**Computed data for point defects in crystals that contain aluminium: change in volume per atom and distance to the site's neighbours**

Listed below are the change in volume per atom and distance to the site's neighbours of 7 point defects in crystals that contain aluminium. All values were calculated with PBEsol in Quantum ESPRESSO.

| crystal | crystal structure | defect | change in volume (%) | mean distance to neighbours (Å) |
|---|---|---|---|---|
| AlH3 | Pnnm | 8.33% Ge | 2.01 | 1.76 |
| InAlN2 | P3m1 | 25% Si | -0.26 | 1.91 |
| AlInO3 | P6_3/mmc | F-doped, cell of 30 atoms | 2.09 | 1.96 |
| Sc5Al2N7 | I-4m2 | 14.3% C | 2.18 | 2.11 |
| GaAl3N4 | Cm | 16.7% Pb, +2.4% biaxial strain in the (001) plane | 4.55 | 2.22 |
| AlN | zinc blende | As-doped, cell of 32 atoms | 5.36 | 2.26 |
| Sr2TaAlO6 | Fm-3m | 16.7% S | 27.41 | 2.53 |

As a tendency, a larger distance to the site's neighbours is found together with a larger change in volume per atom. Against this tendency, AlH3 with 8.33% Ge has a larger change in volume per atom than InAlN2 with 25% Si (2.01 % and -0.26 %) and still a smaller distance to the site's neighbours (1.76 Å and 1.91 Å). Among these crystals, Sr2TaAlO6 with 16.7% S has the largest change in volume per atom, at 27.41 %, and InAlN2 with 25% Si the smallest change in volume per atom, at -0.26 %.